The ionisation energy and minimum direct gap of 7 sheets that contain hafnium were determined by LDA calculations in GPAW with local orbitals and are presented below. All calculations were performed on structures previously relaxed at the PBE+D3(BJ) level.

| crystal | form | ionisation energy (eV) | minimum direct gap (eV) |
|---|---|---|---|
| HfO2 | single layer | 8.425 | 4.901 |
| HfS2 | 2 layers | 6.491 | 1.781 |
| Hf2TiS6 | single layer | 6.282 | 0.440 |
| HfSeS | 3 layers | 5.868 | 0.345 |
| ZrHfSe3S | single layer | 5.782 | 0.375 |
| HfSe2 | 2 layers | 5.649 | 1.211 |
| ZrHfSe4 | single layer | 5.632 | 0.234 |

The highest ionisation energy in the table, 8.425 eV, belongs to HfO2, and the lowest, 5.632 eV, to ZrHfSe4. With some exceptions, the crystals with a higher ionisation energy also show a larger minimum direct gap. A counterexample is given by HfSeS and HfSe2. With an ionisation energy of 5.868 eV, HfSeS exceeds HfSe2 (5.649 eV) in this respect, but its minimum direct gap, 0.345 eV, is smaller than the 1.211 eV found for HfSe2. The 4 crystals that contain selenium have a mean ionisation energy of 5.733 eV, compared with 7.066 eV for the remaining entries.